# Films that contain nitrogen, calculated electron affinity, band gap and ionisation energy

For 11 films that contain nitrogen, we calculated the electron affinity, band gap and ionisation energy with PBEsol, using VASP 6.6.1. The results are collected in the table below.

| crystal | crystal structure | film | electron affinity (eV) | band gap (eV) | ionisation energy (eV) |
|---|---|---|---|---|---|
| K4SeC4S3N4(010) | – | 13 Å, Se at the surface | 1.95 | 3.956 | 5.902 |
| AlGaAsN(11-20) | R3m | 3.5 Å | 3.31 | 2.201 | 5.506 |
| AlN(10-10) | P6_3/mmc | 14.3 Å | 2.78 | 1.879 | 4.664 |
| GaInAsN(11-20) | P3m1 | 3.8 Å | 3.59 | 1.768 | 5.360 |
| ScAl2Ga3N6(10-10) | P31m | 4.8 Å | 4.04 | 1.727 | 5.770 |
| YSc2In3N6(100) | C2/m | 13.9 Å | 3.01 | 1.386 | 4.397 |
| Sc2InN3(100) | C2/m | 13.6 Å | 3.40 | 0.722 | 4.122 |
| Sc3AlInN5(110) | I4mm | 4.5 Å | 3.13 | 0.687 | 3.818 |
| Ga4SbAsN2(11-20) | – | 7 Å, Sb at the surface | 4.18 | 0.544 | 4.727 |
| YSc4InN6(110) | – | 9 Å, In at the surface | 3.81 | 0.396 | 4.206 |
| AlB2PN2(100) | Imm2 | 5.3 Å | 4.16 | 0.247 | 4.403 |

K4SeC4S3N4(010) has the highest ionisation energy in the table, 5.902 eV, and Sc3AlInN5(110) the lowest, 3.818 eV. The band gap and the ionisation energy broadly follow each other in this table: where one is larger, the other is mostly higher.

Compare YSc2In3N6(100) and Ga4SbAsN2(11-20): YSc2In3N6(100) has a larger band gap, 1.386 eV against 0.544 eV, and still its ionisation energy of 4.397 eV is lower than the 4.727 eV of Ga4SbAsN2(11-20). Likewise, Sc2InN3(100) has a larger band gap than AlB2PN2(100), at 0.722 eV compared with 0.247 eV, and still its ionisation energy is lower, with 4.122 eV for Sc2InN3(100) against 4.403 eV for AlB2PN2(100). Splitting the table helps here: 4 crystals contain gallium, with a mean ionisation energy of 5.341 eV, while the other crystals average 4.502 eV.